Point defects in crystals that contain oxygen: outward shift of the neighbours and defect formation energy

For 10 point defects in crystals that contain oxygen, the table lists outward shift of the neighbours and defect formation energy as calculated at the SevenNet-l3i5+D3(BJ) level in SevenNet 0.13.0.

| crystal | crystal structure | defect | mean outward shift of neighbours (Å) | defect formation energy (eV) |
|---|---|---|---|---|
| HfO2 | Pca2_1 | Hf vacancy, cell of 23 atoms | 0.2 | 16.65 |
| Zr2SiGeO8 | I-4 | Ge-on-Zr antisite (site 2 of 2), cell of 24 atoms | 0.0 | 7.95 |
| ZrO2 | CdI2 type | O vacancy, cell of 26 atoms | 0.2 | 6.38 |
| SiO2 | Cm | O vacancy (site 8 of 14), cell of 35 atoms | -0.4 | 5.33 |
| SrTiO3 | cubic perovskite | O vacancy, cell of 39 atoms | 0.1 | 5.22 |
| SiGeO4 | P-42_1m | O vacancy (next to 2 Ge and 1 Si), cell of 23 atoms | -0.2 | 4.50 |
| Th2CeO6 | Immm | O vacancy (next to 2 Ce and 2 Th), cell of 35 atoms | 0.2 | 4.19 |
| LiMg6GaO8 | P4/mmm | Ga-on-Mg antisite (site 3 of 3), cell of 32 atoms | 0.0 | 3.79 |
| ZrHfSi2O8 | I-4m2 | Zr-on-Si antisite (site 2 of 2), cell of 36 atoms | 0.3 | 1.88 |
| Zn3CdO4 | P3m1 | Zn-on-Cd antisite, cell of 32 atoms | -0.2 | -1.07 |

In this set, knowing the outward shift of the neighbours of a crystal tells little about its defect formation energy. The Zr-on-Si antisite in ZrHfSi2O8 has the largest outward shift of the neighbours in the table, at 0.3 Å, and the O vacancy in SiO2 the smallest, at -0.4 Å. Averaged over the 3 crystals that contain zirconium, the outward shift of the neighbours is 0.2 Å. For the rest it is 0.0 Å.